# Memo on surface energy and mean nearest-neighbour distance of films with (010) faces

This memo covers 10 films with (010) faces. For each one the table gives the surface energy and mean nearest-neighbour distance, calculated with PBEsol in the unnamed code.

| crystal | crystal structure | film | surface energy (J/m²) | mean nearest-neighbour distance (Å) |
|---|---|---|---|---|
| Zr2HfN3(010) | Immm | 6.8 Å | 1.635 | 2.1990 |
| PdSe2(010) | Pa-3 | 12.7 Å | 0.353 | 2.4586 |
| Si4C(010) | C2/m | 5.2 Å | 1.275 | 1.9599 |
| Sb4Te5Se(010) | Cm | 4.2 Å | 0.252 | 2.7167 |
| BiSb3Te5Se(010) | Cm | 4.3 Å | 0.267 | 2.7341 |
| HgP4(010) | P2_1/c | 7.8 Å | 0.708 | 2.2679 |
| SrCaCd4Sb4(010) | C2/m | 7.0 Å | 0.566 | 2.9027 |
| Si2N2O(010) | Cmc2_1 | 11.0 Å | 2.170 | 1.6533 |
| Cu2GeTe3(010) | Imm2 | 18.8 Å | 0.374 | 2.5208 |
| NiSb2(010) | Pnnm | 9.4 Å | 0.941 | 2.4815 |

Of all entries, Si2N2O(010) shows the highest surface energy (2.170 J/m²), while Sb4Te5Se(010) shows the lowest surface energy (0.252 J/m²). Sorting the table by surface energy puts most crystals in roughly the reverse order by mean nearest-neighbour distance, so a higher surface energy usually means a smaller mean nearest-neighbour distance. One exception is SrCaCd4Sb4(010): its surface energy is higher than that of PdSe2(010) (0.566 J/m² against 0.353 J/m²), yet its mean nearest-neighbour distance is larger (2.9027 Å against 2.4586 Å).